**Table of effective hole mass and effective electron mass for sheets that contain tin**

The table lists effective hole mass and effective electron mass for 10 sheets that contain tin. I calculated every value with PBE, running GPAW 26.7.0. All structures had been relaxed beforehand with PBEsol.

```json
[
  {"crystal": "Ge5SnTe3Se3", "hole mass (mₑ)": 0.146, "electron mass (mₑ)": 0.112},
  {"crystal": "Hf2SnS5O", "hole mass (mₑ)": 0.339, "electron mass (mₑ)": 0.394},
  {"crystal": "Hf2TiSnS8", "hole mass (mₑ)": 0.340, "electron mass (mₑ)": 0.361},
  {"crystal": "Ge2Sn2Se5S3", "hole mass (mₑ)": 0.351, "electron mass (mₑ)": 0.381},
  {"crystal": "Hf2SnS3O3", "hole mass (mₑ)": 0.369, "electron mass (mₑ)": 1.142},
  {"crystal": "Hf2SnS6", "hole mass (mₑ)": 0.372, "electron mass (mₑ)": 0.453},
  {"crystal": "PtSnSe2S2", "hole mass (mₑ)": 0.379, "electron mass (mₑ)": 0.503},
  {"crystal": "ZrPtSn2Se4S4", "hole mass (mₑ)": 0.424, "electron mass (mₑ)": 0.402},
  {"crystal": "PtSnS4", "hole mass (mₑ)": 0.489, "electron mass (mₑ)": 0.539},
  {"crystal": "Ge5SnSe3O3", "hole mass (mₑ)": 0.730, "electron mass (mₑ)": 1.413}
]
```

The largest effective hole mass belongs to Ge5SnSe3O3 (0.730 mₑ), while Ge5SnTe3Se3 has the smallest (0.146 mₑ). On the whole, the effective hole mass rises with the effective electron mass in this table. Compare Hf2SnS3O3 with ZrPtSn2Se4S4. The effective electron mass of Hf2SnS3O3 is larger (1.142 mₑ against 0.402 mₑ), and still its effective hole mass of 0.369 mₑ is smaller than that of ZrPtSn2Se4S4, which is 0.424 mₑ.